## Computed lattice parameter a and effective hole mass for crystals of space group Pmm2 that contain selenium

The entries in the table are the lattice parameter a and effective hole mass of 11 crystals of space group Pmm2 that contain selenium, computed with PBEsol in GPAW.

| crystal | a (Å) | hole mass (mₑ) |
|---|---|---|
| LiZr2BiSe6 | 5.1464 | 0.65 |
| Mg8Te7Se | 4.5094 | 0.42 |
| Cd4Te2SeS | 4.3974 | 0.14 |
| MgCd3Te2SeS | 4.3889 | 0.52 |
| Cd4TeSe2S | 4.3301 | 0.14 |
| MgZnTeSe | 4.2100 | 0.31 |
| MgCdSeS | 4.1611 | 0.38 |
| Zn4TeSe2S | 4.0187 | 0.24 |
| ZnCdSeS | 3.9981 | 0.23 |
| MgZnSeS | 3.9587 | 0.43 |
| SrTiSeO2 | 3.8266 | 0.33 |

For these crystals, the effective hole mass and the lattice parameter a appear to be unrelated.